Maximum zone-centre phonon frequency without LO shift and shear modulus across a set of crystals of space group C2

The table gives calculated values of the maximum zone-centre phonon frequency without LO shift and shear modulus for 13 crystals of space group C2. The calculations were done in UPET 0.3.1 with PET-OMat-S+D3(BJ).

| crystal | max. phonon at Γ, no LO shift (cm⁻¹) | shear modulus (GPa) |
|---|---|---|
| Hg6TeS5 | 269 | 13 |
| Hg5Te3Se2 | 164 | 13 |
| Mg6TeS5 | 355 | 17 |
| ZnIn4CdSe8 | 219 | 17 |
| ZnGa4CdSe8 | 263 | 23 |
| In5As3P2 | 316 | 28 |
| Hf3Si3As8 | 354 | 30 |
| Zn6TeS5 | 328 | 31 |
| In5As3N2 | 486 | 32 |
| Hf3Si3P8 | 438 | 37 |
| TaNbBi2 | 221 | 41 |
| TiWBi2O8 | 779 | 58 |
| TiWO5 | 912 | 77 |

- As a rough trend, the shear modulus is higher for crystals whose maximum zone-centre phonon frequency without LO shift is higher.
- An exception is Mg6TeS5: its maximum zone-centre phonon frequency without LO shift is higher than that of TaNbBi2 (355 cm⁻¹ against 221 cm⁻¹), yet its shear modulus is lower (17 GPa against 41 GPa).
- The maximum zone-centre phonon frequency without LO shift ranges from 164 cm⁻¹ for Hg5Te3Se2 up to 912 cm⁻¹ for TiWO5.